**Computed minimum direct gap and volume per atom for crystals that contain antimony**

The table lists the minimum direct gap and volume per atom of 11 crystals that contain antimony, calculated with PBE in GPAW. The mean atomic mass was obtained from the formula of each crystal, not calculated.

| crystal | structure | minimum direct gap (eV) | volume per atom (Å³) | mean atomic mass (u) |
|---|---|---|---|---|
| LaScSb2O6 | R3m | 3.573 | 18.42 | 52.3 |
| Zn3WPb3Sb2O14 | P321 | 2.506 | 15.98 | 63.9 |
| KSbN2O8 | R-3 | 2.401 | 12.32 | 26.4 |
| Li3Sb | Fm-3m | 2.268 | 17.64 | 35.6 |
| SrMg2Sb2 | P-3m1 | 1.541 | 30.73 | 76.0 |
| ScAlSb2 | P3m1 | 1.190 | 33.17 | 78.9 |
| NaSbSe2 | R-3m | 0.942 | 26.42 | 75.7 |
| Al3BiSb2 | I-4m2 | 0.681 | 31.05 | 88.9 |
| Ca3SbP | Pmm2 | 0.489 | 35.00 | 54.6 |
| Ga3SbP2 | I-4m2 | 0.353 | 23.92 | 65.5 |
| Al2Ga2InSb5 | Cm | 0.218 | 31.10 | 91.7 |

Across the table, a larger volume per atom generally occurs with a smaller minimum direct gap. ScAlSb2 runs against this trend: its volume per atom is larger than that of Ga3SbP2 (33.17 Å³ against 23.92 Å³), yet its minimum direct gap is larger (1.190 eV against 0.353 eV). The comparison of LaScSb2O6 with KSbN2O8 also runs against the tendency. LaScSb2O6 has a larger volume per atom, 18.42 Å³ compared with 12.32 Å³, while its minimum direct gap, 3.573 eV, is larger than that of KSbN2O8, 2.401 eV.